# Table: defect formation energy, outward shift of the neighbours and maximum shift of a host atom of aluminium vacancies

Below are defect formation energy, outward shift of the neighbours and maximum shift of a host atom of 15 aluminium vacancies. All values come from SevenNet-0 calculations run in SevenNet.

<table>
<tr><th>crystal</th><th>crystal structure</th><th>defect</th><th>defect formation energy (eV)</th><th>mean outward shift of neighbours (Å)</th><th>max. shift of a host atom (Å)</th></tr>
<tr><td>ScAlN2</td><td>R3m</td><td>Al vacancy, cell of 27 atoms</td><td>7.9</td><td>0.396</td><td>0.43</td></tr>
<tr><td>AlGa2Bi3</td><td>P3m1</td><td>Al vacancy, cell of 23 atoms</td><td>0.8</td><td>-0.301</td><td>0.42</td></tr>
<tr><td>AlGaIn2N4</td><td>P3m1</td><td>Al vacancy, cell of 31 atoms</td><td>8.3</td><td>0.318</td><td>0.40</td></tr>
<tr><td>Al5GaN6</td><td>P3m1</td><td>Al vacancy (site 4 of 5), cell of 47 atoms</td><td>8.9</td><td>0.292</td><td>0.33</td></tr>
<tr><td>LiAl5O8</td><td>Pmna</td><td>Al vacancy (site 3 of 3), cell of 27 atoms</td><td>11.5</td><td>0.200</td><td>0.30</td></tr>
<tr><td>Zn2Al3GaO8</td><td>Cm</td><td>Al vacancy (site 2 of 3), cell of 27 atoms</td><td>10.2</td><td>0.246</td><td>0.29</td></tr>
<tr><td>AlF3</td><td>Cmcm</td><td>Al vacancy (site 1 of 2), cell of 23 atoms</td><td>3.4</td><td>-0.019</td><td>0.27</td></tr>
<tr><td>Al7GaAs8</td><td>C2/m</td><td>Al vacancy (site 4 of 4), cell of 31 atoms</td><td>0.5</td><td>0.129</td><td>0.27</td></tr>
<tr><td>GaAlAs2</td><td>P3m1</td><td>Al vacancy (site 2 of 3), cell of 35 atoms</td><td>2.6</td><td>-0.251</td><td>0.27</td></tr>
<tr><td>TaAlN2O</td><td>Cc</td><td>Al vacancy, cell of 39 atoms</td><td>9.5</td><td>0.139</td><td>0.23</td></tr>
<tr><td>Al3Ru2</td><td>I4/mmm</td><td>Al vacancy (next to 9 Al and 5 Ru), cell of 24 atoms</td><td>2.6</td><td>-0.049</td><td>0.21</td></tr>
<tr><td>AlCu</td><td>C2/m</td><td>Al vacancy (next to 6 Al and 6 Cu), cell of 29 atoms</td><td>0.3</td><td>-0.056</td><td>0.16</td></tr>
<tr><td>TaMnAl10</td><td>P312</td><td>Al vacancy (site 2 of 5), cell of 35 atoms</td><td>0.9</td><td>-0.017</td><td>0.15</td></tr>
<tr><td>Al2Pd</td><td>antifluorite</td><td>Al vacancy, cell of 47 atoms</td><td>1.9</td><td>0.057</td><td>0.06</td></tr>
<tr><td>AlAg</td><td>P4/mmm</td><td>Al vacancy (next to 4 Ag and 8 Al), cell of 23 atoms</td><td>0.4</td><td>-0.024</td><td>0.04</td></tr>
</table>

As a rule, though not without exceptions, a crystal with a higher defect formation energy also has a larger outward shift of the neighbours. The Al vacancy in GaAlAs2 and the Al vacancy in Al7GaAs8 run against this: the Al vacancy in GaAlAs2 has the higher defect formation energy (2.6 eV against 0.5 eV), yet its outward shift of the neighbours is smaller, -0.251 Å against 0.129 Å. Mean defect formation energy: 10.4 eV for the 3 crystals that contain oxygen, 3.2 eV for the rest.

For each defect: neutral charge, atoms added or removed via the pure elements.